## Maximum shift of a host atom and outward shift of the neighbours of aluminium vacancies

Listed: maximum shift of a host atom and outward shift of the neighbours of 13 aluminium vacancies, computed with PBE in VASP.

```
crystal    crystal structure                                      defect  max. shift of a host atom (Å)  mean outward shift of neighbours (Å)
Al4GaInN6               P3m1  Al vacancy (site 3 of 4), cell of 35 atoms                          0.316                                  0.30
AlGa2N3                 P3m1                Al vacancy, cell of 23 atoms                          0.301                                  0.26
Ga3AlN4                 P3m1                Al vacancy, cell of 31 atoms                          0.275                                  0.25
AlInS3                   R3c                Al vacancy, cell of 29 atoms                          0.242                                  0.09
Al3As2P                 P3m1  Al vacancy (site 6 of 6), cell of 35 atoms                          0.225                                 -0.16
Sc3AlN4               I4/mmm                Al vacancy, cell of 31 atoms                          0.201                                  0.20
YScAlN3                 P3m1                Al vacancy, cell of 23 atoms                          0.161                                  0.14
AlInP2                  P3m1  Al vacancy (site 1 of 2), cell of 31 atoms                          0.122                                  0.07
TiTaAl4                 Amm2  Al vacancy (site 2 of 4), cell of 35 atoms                          0.109                                 -0.04
Al3Ni2                 P-3m1  Al vacancy (6-fold site), cell of 29 atoms                          0.058                                 -0.05
AlPt3                 I4/mcm                Al vacancy, cell of 31 atoms                          0.055                                 -0.02
Al5Co4Ni                P4/m  Al vacancy (8-fold site), cell of 29 atoms                          0.042                                 -0.01
LiAlAg2              Heusler                Al vacancy, cell of 31 atoms                          0.037                                 -0.04
```

The outward shift of the neighbours ranges from -0.16 Å for the Al vacancy in Al3As2P to 0.30 Å for the Al vacancy in Al4GaInN6. A larger outward shift of the neighbours mostly goes with a larger maximum shift of a host atom here. The trend is not followed by the Al vacancy in Al5Co4Ni and the Al vacancy in Al3As2P. The outward shift of the neighbours of the Al vacancy in Al5Co4Ni is larger (-0.01 Å, against -0.16 Å for the Al vacancy in Al3As2P), while the maximum shift of a host atom of the Al vacancy in Al5Co4Ni, at 0.042 Å, is smaller than the 0.225 Å of the Al vacancy in Al3As2P. A mean outward shift of the neighbours of 0.27 Å is found for the 3 crystals that contain gallium, against 0.02 Å for the rest.